The table below gives the density of states near the Fermi level and volume per atom of 17 crystals of three elements, all calculated with PBEsol in VASP.

| crystal | structure | DOS within 0.2 eV of the Fermi level (states/eV per atom) | volume per atom (Å³) |
|---|---|---|---|
| Ru2Mo3N5 | P-6m2 | 0.63 | 10.03 |
| Al4CoNi3 | Pm | 0.42 | 11.91 |
| VBiO3 | R3m | 0.62 | 12.24 |
| Al2RhRu | P4/mmm | 0.41 | 13.12 |
| Li2CuP | P6_3/mmc | 0.09 | 13.14 |
| HfGaNi | P-62m | 0.32 | 14.89 |
| ScCuSi | P-62m | 0.20 | 15.12 |
| TiTaAl6 | Cmmm | 0.29 | 15.59 |
| Hg2SnF6 | P-62m | 0.13 | 16.08 |
| NiSi2P3 | Imm2 | 0.23 | 17.01 |
| Al3InP4 | Pm-3m | 0.45 | 17.20 |
| ScTi6Nb | P-6m2 | 1.12 | 17.47 |
| CoPdSn2 | Pnnm | 0.55 | 18.16 |
| CrReS6 | P4/m | 0.45 | 18.96 |
| CuAg5Bi2 | Pmm2 | 0.36 | 19.25 |
| PdPtTe4 | P2/m | 0.45 | 24.08 |
| Ga2AuBi3 | P6/mmm | 0.48 | 24.80 |

- ScTi6Nb has the highest density of states near the Fermi level in the table, at 1.12 states/eV per atom, and Li2CuP the lowest, at 0.09 states/eV per atom.
- The volume per atom does not follow the density of states near the Fermi level in any clear way in this set.
- The mean density of states near the Fermi level is 0.22 states/eV per atom for the 3 crystals that contain copper and 0.47 states/eV per atom for all the others.